The table below gives the density and volume per atom of 11 crystals that contain niobium, calculated with rSCAN in VASP. The column for mean atomic mass follows from each formula alone and is independent of the calculations.

| crystal | density (g/cm³) | volume per atom (Å³) | mean atomic mass (u) |
|---|---|---|---|
| TaNbRu2 (P4/mmm) | 12.466 | 15.852 | 119.0 |
| TaNbN2 (Pc) | 11.479 | 10.917 | 75.5 |
| NbCoRu2 (P4/mmm) | 10.718 | 13.710 | 88.5 |
| Nb6BiSb (Pm-3) | 9.718 | 18.971 | 111.0 |
| Nb4WC2N3 (P-6m2) | 9.374 | 11.009 | 62.2 |
| NbCr2MoN4 (P3m1) | 7.852 | 9.223 | 43.6 |
| Nb4VC2N3 (P-6m2) | 7.496 | 10.824 | 48.9 |
| Nb2As3 (C2/m) | 6.997 | 19.488 | 82.1 |
| Zr2Ti4NbN7 (R-3m) | 6.428 | 10.423 | 40.3 |
| ScNbBr2N2 (P-6m2) | 4.775 | 18.875 | 54.3 |
| LiNbO3 (R3c) | 4.578 | 10.725 | 29.6 |

Taken as a whole, the table suggests that a higher mean atomic mass usually accompanies a larger volume per atom. An exception is Nb2As3 compared with TaNbRu2: although the volume per atom of Nb2As3 is larger (19.488 Å³ against 15.852 Å³), its mean atomic mass is lower (82.1 u against 119.0 u). A near match in volume per atom, 18.971 Å³ for Nb6BiSb and 18.875 Å³ for ScNbBr2N2, does not carry over to the mean atomic mass, which is 111.0 u and 54.3 u respectively.